The surface energy and mean nearest-neighbour distance of films that contain arsenic from calculation

Using UPET 0.3.1, I obtained the surface energy and mean nearest-neighbour distance of 12 films that contain arsenic at the PET-OMAD-S level. These calculated values are listed in the table.

```
crystal             crystal structure    film  surface energy (J/m²)  mean nearest-neighbour distance (Å)
Ba3LaAs2(100)                    Immm   7.0 Å                   0.38                                 3.18
AlIn2Sb2As(11-20)                P3m1   9.0 Å                   0.39                                 2.65
CsCd4As3(11-20)                  R-3m   6.7 Å                   0.41                                 2.77
In3Sb2As(11-20)                  P3m1   9.0 Å                   0.41                                 2.72
Al3AsN2(11-20)                   P3m1   9.8 Å                   0.43                                 1.96
SrMg2As2(10-11)                 P-3m1  16.9 Å                   0.51                                 2.75
In2AsP(11-20)                     R3m   4.3 Å                   0.52                                 2.53
GaInAs2(11-20)                    R3m  10.6 Å                   0.53                                 2.51
Al2Ga2Sb3As(11-20)                R3m   6.5 Å                   0.57                                 2.57
Al2GaAs3(100)                    Imm2   4.1 Å                   0.64                                 2.41
Al3AsP2(100)                     Imm2   3.9 Å                   0.79                                 2.32
Al2AsP(010)                        Cm  17.9 Å                   0.89                                 2.38
```

On the whole, the mean nearest-neighbour distance falls as the surface energy rises: where the surface energy is higher, the mean nearest-neighbour distance is mostly smaller. An exception is Al2Ga2Sb3As(11-20): its surface energy of 0.57 J/m² is higher than that of Al3AsN2(11-20) (0.43 J/m²), but its mean nearest-neighbour distance is larger, 2.57 Å compared with 1.96 Å. I also find the opposite behaviour for SrMg2As2(10-11) and AlIn2Sb2As(11-20), where the higher surface energy belongs to SrMg2As2(10-11) (0.51 J/m², compared with 0.39 J/m² for AlIn2Sb2As(11-20)) but the mean nearest-neighbour distance of SrMg2As2(10-11), 2.75 Å, is larger than the 2.65 Å obtained for AlIn2Sb2As(11-20).